Table of mean nearest-neighbour distance, elastic constant C44, Poisson's ratio and longitudinal speed of sound for crystals of the Cu3Au type

The table lists 13 crystals of the Cu3Au type with their mean nearest-neighbour distance, elastic constant C44, Poisson's ratio and longitudinal speed of sound. We calculate all values with r2SCAN+rVV10 in VASP.

\begin{tabular}{lrrrr}
\hline
crystal & mean nearest-neighbour distance (Å) & C44 (GPa) & Poisson's ratio & longitudinal speed of sound (km/s) \\
\hline
HfIr3 & 2.783 & 229 & 0.2642 & 5.139 \\
Ru3W & 2.709 & 251 & 0.2687 & 6.412 \\
HfRh3 & 2.761 & 168 & 0.2752 & 5.593 \\
TiNi3 & 2.521 & 135 & 0.2848 & 6.665 \\
Ni3Si & 2.446 & 153 & 0.2864 & 7.009 \\
NbRu3 & 2.734 & 186 & 0.2961 & 6.507 \\
GaNi3 & 2.496 & 136 & 0.3066 & 5.948 \\
ScIn3 & 3.166 & 26 & 0.3200 & 3.799 \\
ZrNi3 & 2.622 & 71 & 0.3395 & 5.670 \\
InPt3 & 2.834 & 94 & 0.3530 & 4.268 \\
CdPt3 & 2.828 & 82 & 0.3740 & 4.085 \\
HfAg3 & 2.957 & 46 & 0.3956 & 3.727 \\
HgPd3 & 2.830 & 61 & 0.3976 & 3.998 \\
\hline
\end{tabular}

The mean nearest-neighbour distance of ScIn3 is 3.166 Å. This is the largest value here. The smallest value belongs to Ni3Si, at 2.446 Å. The longitudinal speed of sound and the mean nearest-neighbour distance tend to move in opposite directions. A higher longitudinal speed of sound usually goes with a smaller mean nearest-neighbour distance. GaNi3 has a longitudinal speed of sound of 5.948 km/s and a mean nearest-neighbour distance of 2.496 Å. NbRu3 has a higher longitudinal speed of sound, 6.507 km/s. Its mean nearest-neighbour distance, 2.734 Å, is nonetheless larger. This pair goes against the trend.